For 10 crystals of space group Im-3m, the table gives densities of states near the Fermi level. The values come from r2SCAN+SOC calculations that I run in VASP. These values use structures that I first relax with r2SCAN. The column with the mean atomic mass needs no calculation beyond the formula.

| crystal | mean atomic mass (u) | DOS within 0.2 eV of the Fermi level (states/eV per atom) |
|---|---|---|
| W3Mo5 | 129 | 0.49 |
| Ta3W5 | 183 | 0.46 |
| AlNi4Ge3 | 60 | 0.38 |
| V3W5 | 134 | 0.54 |
| Ti3Mo5 | 78 | 1.29 |
| Nb3W5 | 150 | 0.43 |
| Ti3W5 | 133 | 1.28 |
| Ta3Mo5 | 128 | 0.48 |
| V3Mo5 | 79 | 0.52 |
| MnNi4Ge3 | 63 | 0.40 |

Sorting by density of states near the Fermi level does not bring the mean atomic mass into any clear order in this set.